Computed effective hole mass, formation energy, density and volume per atom for a set of crystals of three elements

The table lists the calculated effective hole mass, formation energy, density and volume per atom of 13 crystals of three elements. All values were obtained with r2SCAN in VASP 6.6.1.

```
crystal,structure,hole mass (mₑ),formation energy (eV/atom),density (g/cm³),volume per atom (Å³)
KTlBr2,P-3m1,1.1,-1.550,4.6,36.75
MgPbSe2,P6_3mc,0.6,-0.925,5.0,32.05
Ga2Te2Se,Cc,0.4,-0.500,5.2,30.08
In7As3P4,R3m,0.1,-0.374,5.1,26.89
Be4HgTe5,I-4,0.3,-0.390,5.9,24.79
Ca2MgSe3,P-3m1,0.4,-2.012,3.9,24.21
Zr3HfSe8,Amm2,0.3,-1.269,6.2,24.02
Ca2AuN,Heusler,0.3,-0.353,6.4,18.93
Sr2SiO4,I4/mmm,1.1,-3.099,5.3,12.05
MgGe3O7,C2,3.9,-2.039,4.8,11.10
ZrHf2O6,P-3m1,0.7,-3.812,9.3,10.75
NbAlO4,P-4m2,1.1,-2.938,5.2,9.82
TiSiO4,Cmmm,1.7,-3.075,4.3,9.11
```

Across the table, the formation energy mostly decreases as the effective hole mass increases. MgGe3O7 and ZrHf2O6 depart from this tendency. The effective hole mass of MgGe3O7 is larger (3.9 mₑ against 0.7 mₑ), but its formation energy is higher (−2.039 eV/atom against −3.812 eV/atom).

Likewise, Ga2Te2Se has a larger effective hole mass than Zr3HfSe8 (0.4 mₑ against 0.3 mₑ) and still shows a higher formation energy (−0.500 eV/atom against −1.269 eV/atom). MgGe3O7 shows the largest effective hole mass in the table, 3.9 mₑ. The smallest effective hole mass, 0.1 mₑ, belongs to In7As3P4.